Calculated volume per atom and c-axis phonon-limited resistivity at 300 K of crystals of two elements

The table covers 11 crystals of two elements. Each row gives the volume per atom and c-axis phonon-limited resistivity at 300 K as calculated with PBEsol in the unnamed code.

```
crystal,structure,volume per atom (Å³),c-axis phonon-limited resistivity at 300 K (μΩ cm)
LaTe,NiAs type,33.3,29.2
SrSi2,I4_1/amd,22.0,47.7
MoSb,WC type,19.3,20.8
ScAu2,I4/mmm,17.8,10.9
Li5Sn2,R-3m,17.6,17.0
Al2Ir,P4/mmm,16.8,15.7
NbW2,I4/mmm,16.2,3.9
Ag2Pt,CdI2 type,15.9,3.8
Al2Pt,CdI2 type,15.3,6.8
Al3Cu2,P-3m1,14.5,8.7
PdRu,P4/nmm,14.0,16.4
```

Of all entries, LaTe has the largest volume per atom (33.3 Å³), while the volume per atom of PdRu is smallest (14.0 Å³). There is a tendency for the c-axis phonon-limited resistivity at 300 K to be higher where the volume per atom is larger. An exception to this is NbW2 compared with PdRu. Its volume per atom is larger (16.2 Å³ against 14.0 Å³), and still its c-axis phonon-limited resistivity at 300 K (3.9 μΩ cm) is lower than that of PdRu (16.4 μΩ cm).